Calculated ionisation energy and band gap of films that contain oxygen

With PBE+U in GPAW 26.7.0, the ionisation energy and band gap were calculated for 6 films that contain oxygen, and the table collects the results. Structural relaxation had been carried out separately, with PBEsol.

| crystal | crystal structure | film | ionisation energy (eV) | band gap (eV) |
|---|---|---|---|---|
| InCu3O2(0001) | R-3m | 13.0 Å | 4.375 | 0.642 |
| ScIn2Cu3O6(010) | C2/m | 9.8 Å | 4.486 | 0.809 |
| VO2(001) | P4_2/mnm | 5.6 Å | 6.102 | 1.151 |
| NbVO4(110) | I4_1md | 4.7 Å | 6.346 | 1.649 |
| MnWO4(001) | P2/c | 7.5 Å | 6.050 | 1.747 |
| YVO4(100) | I4_1/amd | 7.1 Å | 7.291 | 3.284 |

The band gap ranges from 0.642 eV for InCu3O2(0001) to 3.284 eV for YVO4(100). A higher ionisation energy mostly goes with a larger band gap. A counterexample is VO2(001), whose ionisation energy of 6.102 eV is higher than the 6.050 eV of MnWO4(001), while its band gap, 1.151 eV, is smaller than the 1.747 eV found for MnWO4(001).